**Calculated formation energy and density of states near the Fermi level for crystals of space group C2/m that contain boron**

Here are 6 crystals of space group C2/m that contain boron with their formation energy and density of states near the Fermi level, calculated with PBE using SIESTA. Only the mean atomic mass is not a result of the calculations, since it follows from the formula.

```
crystal	formation energy (eV/atom)	DOS within 0.2 eV of the Fermi level (states/eV per atom)	mean atomic mass (u)
CrCoB8	-0.164	0.334	19.74
MnCrB8	-0.319	0.165	19.34
ScBN2	-1.277	0.115	20.95
CrFeB8	-0.253	0.123	19.43
FeReB8	-0.105	0.239	32.85
FeMoB8	-0.154	0.104	23.83
```

FeReB8 has the highest formation energy in the table, at -0.105 eV/atom, and ScBN2 the lowest, at -1.277 eV/atom. Crystals with a higher mean atomic mass mostly have a higher formation energy as well, though not in every case. Compare ScBN2 with CrFeB8. The mean atomic mass of ScBN2 is higher (20.95 u against 19.43 u), and still its formation energy of -1.277 eV/atom is lower than that of CrFeB8, which is -0.253 eV/atom. A mean formation energy of -0.171 eV/atom holds for the 3 crystals that contain iron, compared with -0.587 eV/atom for the others.